### The maximum gap near the Fermi level and substitution energy of silicon-doped crystals

The following table gives calculated maximum gap near the Fermi level and substitution energy for 15 silicon-doped crystals. The calculations used PBEsol as implemented in SIESTA 5.4.2.

```
crystal     crystal structure                                                               defect  max. gap near the Fermi level (eV)  substitution energy (eV)
K2GeF6                  P-3m1                                           Si-doped, cell of 54 atoms                               5.809                    -3.757
AlPO4                     I-4                                           Si-doped, cell of 30 atoms                               5.744                     4.574
AlGaO3                    R3c                                           Si-doped, cell of 40 atoms                               3.690                     0.574
ScZnAlO4                  R3m                                           Si-doped, cell of 28 atoms                               3.111                     3.101
BN                     Cmc2_1  Si-doped, +1% biaxial strain in the (11-20) plane, cell of 32 atoms                               2.865                    11.768
ScAlGa2N4               P-42m                                           Si-doped, cell of 32 atoms                               2.536                     1.528
AlInO3                    R3c                                           Si-doped, cell of 40 atoms                               2.200                     2.110
CdAs2O6                 P-31m                                           Si-doped, cell of 27 atoms                               2.183                    -3.102
Ge3SnSe8                  P-4                                           Si-doped, cell of 24 atoms                               1.427                    -0.645
InGaZnO4                  R3m                                           Si-doped, cell of 28 atoms                               1.316                    -1.033
Li3SbS3                   R-3                                           Si-doped, cell of 28 atoms                               0.893                     0.509
AlGaAg2O4               P-3m1                                           Si-doped, cell of 32 atoms                               0.721                     1.779
AlGaIn2N4                P3m1                                           Si-doped, cell of 32 atoms                               0.476                     1.586
AlCuTe2                 I-42d                                           Si-doped, cell of 32 atoms                               0.396                     1.895
AlGa2Sb2As               Imm2                                           Si-doped, cell of 30 atoms                               0.383                     1.573
```

Of all entries, the highest substitution energy belongs to Si-doped BN (11.768 eV) and the lowest substitution energy to Si-doped K2GeF6 (-3.757 eV). Knowing the maximum gap near the Fermi level of one of these crystals gives little indication of its substitution energy.

The defects considered carry no charge, and the reference for their energies is exchange of atoms with the pure elements.